**Computed values of band gap, maximum atomic spin moment and formation energy for crystals that contain oxygen**

For 11 crystals that contain oxygen, the band gap, maximum atomic spin moment and formation energy were calculated with PBEsol, using VASP 6.6.1, and the results are collected in the following table. It should be kept in mind that the mean atomic mass depends only on the formula and is not a computed result.

```
crystal                 band gap (eV)  max. spin moment of an atom (μB)  mean atomic mass (u)  formation energy (eV/atom)
TiMnFeO5 (Amm2)                  0.00                               3.8                    30                     -2.0668
ZrTi2NbGe4O16 (I222)             0.00                               0.1                    34                     -2.3767
Ba4TiTa2FeO12 (I4/mmm)           0.00                               3.7                    60                     -2.9619
Mn2FeCuO6 (R3)                   0.17                               3.6                    33                     -1.4663
ZrNiO3 (R-3)                     1.27                               1.5                    40                     -2.2614
V2MoSnO8 (Immm)                  0.00                               1.3                    37                     -2.1062
Fe2SeO6 (P4_2/mnm)               0.00                               1.3                    32                     -1.0644
Pr2TiCoO6 (Fm-3m)                0.00                               2.1                    48                     -2.8169
La2MnCoO6 (R-3)                  0.00                               2.8                    49                     -2.5802
GdYCuO4 (Cmcm)                   0.00                               6.8                    53                     -2.7782
BaEuV2O6 (P4/mmm)                0.00                               6.4                    49                     -2.8639
```

A tendency can be seen in the table: where the mean atomic mass is higher, the formation energy is usually lower. An exception to this is found in La2MnCoO6 and Pr2TiCoO6. The mean atomic mass of La2MnCoO6 is higher (49 u against 48 u), yet its formation energy is higher, at -2.5802 eV/atom compared with -2.8169 eV/atom.